**Calculated minimum direct gaps: crystals of space group I4/mmm that contain oxygen**

Calculations with GLLB-SC in GPAW gave minimum direct gaps for 15 crystals of space group I4/mmm that contain oxygen. The table collects the results. The structures used here come from an earlier relaxation with PBEsol. Mean atomic masses come from the chemical formula alone.

\begin{tabular}{lrr}
\hline
crystal & minimum direct gap (eV) & mean atomic mass (u) \\
\hline
Ba4Bi2O & 1.498 & 140.5 \\
WMoO6 & 1.593 & 47.0 \\
Bi2SeO2 & 2.473 & 105.8 \\
Nb2O5 & 2.984 & 38.0 \\
NaAgO & 2.994 & 49.0 \\
NaCuO & 3.324 & 34.2 \\
RbCuO & 3.515 & 55.0 \\
CsAgO & 3.662 & 85.6 \\
RbAgO & 3.696 & 69.8 \\
Zr2N2O & 3.699 & 45.3 \\
KAgO & 3.797 & 54.3 \\
Sr2TiO4 & 4.209 & 41.0 \\
Rb2HgO2 & 4.680 & 80.7 \\
Ba2ZrO4 & 6.051 & 61.4 \\
Ba2HfO4 & 6.445 & 73.9 \\
\hline
\end{tabular}

Of the crystals in the table, Ba2HfO4 has the largest minimum direct gap, at 6.445 eV. The smallest minimum direct gap belongs to Ba4Bi2O, at 1.498 eV. Sorting the table by the minimum direct gap does not bring the mean atomic masses into any clear order. In the series NaAgO 2.994 eV, KAgO 3.797 eV, RbAgO 3.696 eV, CsAgO 3.662 eV, one element moves down a group. The minimum direct gap follows no steady direction. Averaged over the 3 crystals that contain barium, the minimum direct gap is 4.665 eV. Averaged over the others, it is 3.385 eV.